Fermi velocity and density of states near the Fermi level in crystals of the CsCl type

This table gives calculated values of the Fermi velocity and density of states near the Fermi level for 8 crystals of the CsCl type. The calculations were carried out with LDA in Elk. The crystal structures were relaxed beforehand with a different method, PBE. The mean atomic mass is not a result of the calculations. It follows directly from the chemical formula.

```
crystal	mean Fermi velocity (×10⁵ m/s)	mean atomic mass (u)	DOS within 0.2 eV of the Fermi level (states/eV per atom)
BaCd	6.0	125	0.75
LaZn	4.0	102	1.08
ZnAg	15.1	87	0.25
FeRh	2.9	79	1.09
ScAg	4.2	76	0.88
CoSi	2.6	44	0.98
AlNi	7.4	43	0.42
ScAl	4.4	36	0.42
```

In general, the Fermi velocity is lower where the density of states near the Fermi level is higher, with some exceptions. The comparison of BaCd with ScAl runs against this pattern. Although BaCd has a higher density of states near the Fermi level (0.75 states/eV per atom versus 0.42 states/eV per atom), its Fermi velocity of 6.0 ×10⁵ m/s is higher than that of ScAl (4.4 ×10⁵ m/s). Among the crystals in the table, FeRh has the highest density of states near the Fermi level, at 1.09 states/eV per atom, and ZnAg the lowest, at 0.25 states/eV per atom.